**Point defects in crystals that contain zirconium: outward shift of the neighbours, maximum shift of a host atom and defect formation energy**

The following table gathers 11 point defects in crystals that contain zirconium, together with their outward shift of the neighbours, maximum shift of a host atom and defect formation energy as calculated at the SevenNet-l3i5 level in SevenNet 0.13.0.

| crystal | crystal structure | defect | mean outward shift of neighbours (Å) | max. shift of a host atom (Å) | defect formation energy (eV) |
|---|---|---|---|---|---|
| ZrTiInN | P-6m2 | In-on-Ti antisite, cell of 32 atoms | 0.18 | 0.194 | 2.91 |
| Ba2ZrHfO6 | P4/mmm | O vacancy (next to 2 Hf), cell of 29 atoms | 0.07 | 0.071 | 6.96 |
| ScZrCo4 | F-43m | Sc-on-Co antisite, cell of 24 atoms | 0.06 | 0.132 | 1.34 |
| ZrHf2N4 | Pm | Zr-on-Hf antisite (site 4 of 4), cell of 28 atoms | 0.02 | 0.040 | 0.45 |
| Zr2HfCN2 | P3m1 | N vacancy (next to 3 Hf and 3 Zr), cell of 23 atoms | 0.02 | 0.050 | 3.47 |
| Zr2HfSiO8 | I-4 | O vacancy (3-fold site), cell of 23 atoms | −0.04 | 0.183 | 6.33 |
| ZrTiH2 | Pmmm | Zr vacancy, cell of 31 atoms | −0.04 | 0.129 | 1.98 |
| ZrSi | Cmcm | Zr vacancy, cell of 23 atoms | −0.05 | 0.083 | 3.74 |
| Ba2ZrSnO6 | P4/mmm | O vacancy (next to 1 Sn and 1 Zr), cell of 29 atoms | −0.05 | 0.336 | 4.23 |
| ZrAs | P6_3/mmc | As vacancy (site 1 of 2), cell of 31 atoms | −0.09 | 0.109 | 0.56 |
| ZrHfCrN3 | P3m1 | Cr-on-Zr antisite, cell of 24 atoms | −0.10 | 0.173 | 2.37 |

The outward shift of the neighbours is largest for the In-on-Ti antisite in ZrTiInN, at 0.18 Å, and smallest for the Cr-on-Zr antisite in ZrHfCrN3, at −0.10 Å. A plot of the outward shift of the neighbours against the maximum shift of a host atom would show the points scattered without a clear trend. The defect energies are for neutral defects, with atoms exchanged with the pure elements.